Comparing crystals with the zinc-blende structure by formation energy, band gap and volume per atom

For 11 crystals with the zinc-blende structure, the table gives the formation energy, band gap and volume per atom as calculated with rSCAN. The calculations were run in GPAW 26.7.0. No calculation is involved in the mean atomic mass, which is obtained from the formula.

```
crystal,formation energy (eV/atom),band gap (eV),volume per atom (Å³),mean atomic mass (u)
ZnO,-1.633,1.152,11.75,40.69
AlP,-0.775,1.921,20.48,28.98
GaP,-0.518,1.909,20.54,50.35
BP,-0.485,1.426,11.63,20.89
InP,-0.384,1.023,25.58,72.90
AlSb,-0.295,1.484,29.35,74.37
InN,-0.080,0.000,15.52,64.41
WN,0.135,0.000,12.42,98.92
BiTe,0.236,0.000,46.59,168.29
BiSb,0.276,0.000,44.89,165.37
CoSi,0.549,0.000,16.19,43.51
```

As a general tendency, the mean atomic mass and the volume per atom rise together: crystals whose mean atomic mass is higher usually have a larger volume per atom. GaP and WN are one counterexample. The mean atomic mass of WN (98.92 u) is higher than that of GaP (50.35 u), but the volume per atom of WN (12.42 Å³) is smaller than that of GaP (20.54 Å³). The series BP 11.63 Å³, AlP 20.48 Å³, GaP 20.54 Å³, InP 25.58 Å³ differs only in one element, taken further down the same group each time. Along it, the volume per atom increases at every step.